**Table: maximum atomic spin moment and volume per atom of crystals of space group P2_1/c**

The following 10 crystals of space group P2_1/c were calculated with PBE+U in VASP 6.6.1. The table gives their maximum atomic spin moment and volume per atom. Mean atomic masses are taken from the chemical formulas, not from the calculations.

| crystal | max. spin moment of an atom (μB) | mean atomic mass (u) | volume per atom (Å³) |
|---|---|---|---|
| Mn2NiP2O8 | 4.6 | 27.6 | 12.19 |
| Sr2MnIrO6 | 4.4 | 51.8 | 13.07 |
| FeCoF5 | 4.4 | 30.0 | 13.67 |
| FeSeO3F | 4.3 | 33.6 | 13.46 |
| Na3FeO3 | 4.1 | 24.7 | 14.12 |
| Y2VMnO6 | 3.9 | 38.0 | 11.68 |
| Sr2Ca2Mn2O7 | 3.8 | 36.7 | 14.07 |
| Rb2KNiO3 | 2.0 | 45.2 | 19.82 |
| Cs2Ni2O3 | 1.6 | 61.6 | 26.83 |
| Cs4Rb2V2O7 | 0.9 | 61.1 | 24.13 |

Cs2Ni2O3 shows the largest volume per atom in the table (26.83 Å³). The smallest volume per atom belongs to Y2VMnO6 (11.68 Å³). There is an inverse tendency: where the volume per atom is larger, the maximum atomic spin moment is usually smaller.

Compare FeCoF5 and Y2VMnO6: the volume per atom is 13.67 Å³ for FeCoF5 and 11.68 Å³ for Y2VMnO6, so FeCoF5 has the larger volume per atom. Its maximum atomic spin moment is nevertheless larger, at 4.4 μB against 3.9 μB. Splitting the table, the 4 crystals that contain manganese give a mean volume per atom of 12.75 Å³ and the others a mean of 18.67 Å³. These calculations do not establish that every crystal listed can be made. Some are known only on paper.